Here we look at 17 point defects in crystals that contain arsenic. For each one the table gives maximum shift of a host atom and outward shift of the neighbours, calculated with MACE-MPA-0 using MACE.

```
crystal      crystal structure                                                                          defect  max. shift of a host atom (Å)  mean outward shift of neighbours (Å)
GaAlAs2                   P3m1                                      As vacancy (site 2 of 6), cell of 47 atoms                            0.7                                 -0.31
GaIn4AsP4                  R3m                                       P vacancy (site 2 of 4), cell of 29 atoms                            0.7                                 -0.40
GaAs                     I-4m2             As vacancy, −3% biaxial strain in the (001) plane, cell of 31 atoms                            0.6                                 -0.49
Al7Sb6As                   R3m                                      Al vacancy (site 2 of 7), cell of 41 atoms                            0.5                                 -0.06
SiGe5AsP5                    –                                P vacancy (site 2 of 5), sheet, cell of 35 atoms                            0.4                                 -0.23
Fe2As                   P4/nmm                                     Fe vacancy (12-fold site), cell of 23 atoms                            0.3                                 -0.02
Al2AsP                    P3m1          As vacancy, +1.2% biaxial strain in the (0001) plane, cell of 35 atoms                            0.3                                 -0.25
Al4SbAs2P                 P3m1                                     Al vacancy (next to 4 As), cell of 31 atoms                            0.2                                 -0.18
AlIn2AsP2                   Cm                                             In-on-Al antisite, cell of 36 atoms                            0.2                                  0.15
In4Sb2AsP                 P3m1  Sb-on-As antisite, −0.75% biaxial strain in the (0001) plane, cell of 32 atoms                            0.2                                  0.11
Al4Ga4As5P3                 Pm                               Al-on-As antisite (site 1 of 5), cell of 32 atoms                            0.1                                  0.09
Al3InAs4                 P-4m2                     Al-on-As antisite (next to 2 Al and 2 In), cell of 32 atoms                            0.1                                  0.04
Nb2AsC                P6_3/mmc                                                    Nb vacancy, cell of 31 atoms                            0.1                                  0.04
Nb6AsP5                     C2                                      Nb vacancy (site 1 of 4), cell of 35 atoms                            0.1                                 -0.04
TaNb7As2P6                  Cm                                     As vacancy (next to 6 Nb), cell of 31 atoms                            0.1                                  0.01
AlGa2As2P                 Imm2                                             Ga-on-Al antisite, cell of 30 atoms                            0.0                                  0.01
AlGa5As6                    R3                                             Ga-on-Al antisite, cell of 48 atoms                            0.0                                  0.01
```

The outward shift of the neighbours is largest for the In-on-Al antisite in AlIn2AsP2 (0.15 Å) and smallest for the As vacancy in GaAs (-0.49 Å). Most crystals with a larger maximum shift of a host atom have a smaller outward shift of the neighbours. This is a tendency, not a strict rule. Not every pair fits. Compare the In-on-Al antisite in AlIn2AsP2 (maximum shift of a host atom 0.2 Å, outward shift of the neighbours 0.15 Å) with the Ga-on-Al antisite in AlGa2As2P (maximum shift of a host atom 0.0 Å, outward shift of the neighbours 0.01 Å). The maximum shift of a host atom is larger for the In-on-Al antisite in AlIn2AsP2, and yet the outward shift of the neighbours is larger.